Computed minimum direct gap, mean nearest-neighbour distance and ionisation energy of selected films that contain antimony

The following minimum direct gap, mean nearest-neighbour distance and ionisation energy of 7 films that contain antimony come from calculations I ran in SIESTA with AM05.

| crystal | crystal structure | film | minimum direct gap (eV) | mean nearest-neighbour distance (Å) | ionisation energy (eV) |
|---|---|---|---|---|---|
| Cs5Sr2Sb3(100) | I4/mmm | 11.7 Å | 0.642 | 3.5828 | 1.29 |
| ZnSnSb2(110) | I-42d | 8.8 Å | 0.662 | 2.6979 | 4.42 |
| SbAs(11-20) | R3m | 10.1 Å | 0.224 | 2.6538 | 4.58 |
| Zn3SbP5(001) | – | 14 Å, Sb at the surface | 1.801 | 2.2647 | 4.07 |
| Ca2SbBr(11-20) | P-6m2 | 5.3 Å | 1.806 | 3.0042 | 3.93 |
| GaIn2Sb3(11-20) | P3m1 | 6.8 Å | 0.634 | 2.7584 | 4.47 |
| Cd2Si2SbP3(11-20) | – | 8 Å, Sb at the surface | 0.595 | 2.3371 | 4.61 |

I find the largest value of ionisation energy for Cd2Si2SbP3(11-20), 4.61 eV, and the smallest for Cs5Sr2Sb3(100), 1.29 eV. I see a general tendency for the ionisation energy to decrease as the minimum direct gap increases. Zn3SbP5(001) and Cs5Sr2Sb3(100) go against this: Zn3SbP5(001) has the larger minimum direct gap of the two (1.801 eV against 0.642 eV), yet its ionisation energy is higher (4.07 eV against 1.29 eV). Although the minimum direct gap of Cs5Sr2Sb3(100) (0.642 eV) is close to that of GaIn2Sb3(11-20) (0.634 eV), their values of ionisation energy, 1.29 eV and 4.47 eV, are well separated.